# Density of states near the Fermi level and mean nearest-neighbour distance for a set of crystals that contain zirconium

Below you will find 9 crystals that contain zirconium with their density of states near the Fermi level and mean nearest-neighbour distance, all of them computed with rev-vdW-DF2 in CP2K.

| crystal | DOS within 0.2 eV of the Fermi level (states/eV per atom) | mean nearest-neighbour distance (Å) |
|---|---|---|
| ZrMoTe3Se (P3m1) | 0.3 | 2.778 |
| ZrSnSe4 (Cmmm) | 0.3 | 2.687 |
| Ba3Zr3In2C2 (P-4m2) | 0.6 | 2.665 |
| ZrCu (Cmcm) | 1.0 | 2.650 |
| ZrSnSe2S2 (P2/m) | 0.2 | 2.646 |
| ZrRuP (P-62m) | 0.6 | 2.553 |
| Zr4NbN5 (R-3m) | 0.3 | 2.275 |
| Zr2N (rutile) | 0.5 | 2.269 |
| Zr2Nb2CN3 (R-3m) | 0.4 | 2.241 |

- The density of states near the Fermi level ranges from 0.2 states/eV per atom for ZrSnSe2S2 to 1.0 states/eV per atom for ZrCu.
- The density of states near the Fermi level does not follow the mean nearest-neighbour distance in any obvious pattern here.
- Ba3Zr3In2C2 and ZrCu are a useful pair here: almost the same mean nearest-neighbour distance (2.665 Å versus 2.650 Å), but a clearly different density of states near the Fermi level (0.6 states/eV per atom versus 1.0 states/eV per atom).